The table below gives substitution energy and distance to the site's neighbours for 8 point defects in crystals that contain nickel, calculated with PET-MAD-S 1.6 using UPET 0.3.1.

```
crystal     crystal structure                      defect  substitution energy (eV)  mean distance to neighbours (Å)
CaAl2Ni3               P6/mmm  Sr-doped, cell of 36 atoms                     0.525                           3.2105
NiBi                NiAs type  Pb-doped, cell of 32 atoms                     0.057                           2.7247
Al6CoNiCu2               P3m1  Li-doped, cell of 30 atoms                     0.874                           2.6000
Co3NiSi3Ge                 R3  Cu-doped, cell of 32 atoms                    -0.112                           2.5436
Be4NiSi                 F-43m  Ge-doped, cell of 48 atoms                     0.646                           2.5254
HfNi2Si2               I4/mmm  In-doped, cell of 25 atoms                     2.422                           2.4621
NiSi2                fluorite  Mg-doped, cell of 48 atoms                    -0.459                           2.4492
Ni3Sn2S2                 R-3m  Se-doped, cell of 28 atoms                     0.501                           2.2865
```

The distance to the site's neighbours and the substitution energy do not follow each other in any clear way here. With distances to the site's neighbours of 2.4621 Å and 2.4492 Å, In-doped HfNi2Si2 and Mg-doped NiSi2 are nearly alike in this respect. Their substitution energies, however, are 2.422 eV and -0.459 eV. Sr-doped CaAl2Ni3 has the largest distance to the site's neighbours in the table, at 3.2105 Å. The smallest distance to the site's neighbours belongs to Se-doped Ni3Sn2S2, at 2.2865 Å.

Each defect is neutral. Its energy is for atoms taken from or returned to the pure elements.